For 8 point defects in crystals that contain carbon I computed maximum gap near the Fermi level, distance to the site's neighbours and change in volume per atom at the PBE level in the unnamed code. The table gives the values.

| crystal | crystal structure | defect | max. gap near the Fermi level (eV) | mean distance to neighbours (Å) | change in volume (%) |
|---|---|---|---|---|---|
| ScAl3C3 | P6_3/mmc | Pb-doped, cell of 56 atoms | 0.44 | 2.25 | 1.643 |
| Si4GeC5 | R3m | Bi-doped, cell of 40 atoms | 1.43 | 2.18 | 3.363 |
| Si2SnC3 | Cm | Al-doped, cell of 24 atoms | 0.99 | 2.04 | 1.091 |
| Si3PbC4 | P3m1 | Ga-doped, cell of 32 atoms | 0.39 | 2.02 | −3.042 |
| Si4SnC5 | R3m | Ge-doped, cell of 70 atoms | 1.08 | 2.01 | 0.417 |
| ZrCdSeC | P3m1 | Hf-doped, cell of 36 atoms | 0.92 | 1.98 | 0.032 |
| Al2CS | R3m | N-doped, −3.6% biaxial strain in the (0001) plane, cell of 28 atoms | 0.90 | 1.95 | −0.746 |
| SiC | P6_3mc | 25% N | 1.39 | 1.88 | −1.481 |

The change in volume per atom and the distance to the site's neighbours tend to rise together: a larger change in volume per atom usually comes with a larger distance to the site's neighbours. An exception is Hf-doped ZrCdSeC: its change in volume per atom (0.032 %) is larger than that of Ga-doped Si3PbC4 (−3.042 %), yet its distance to the site's neighbours (1.98 Å) is smaller than that of Ga-doped Si3PbC4 (2.02 Å).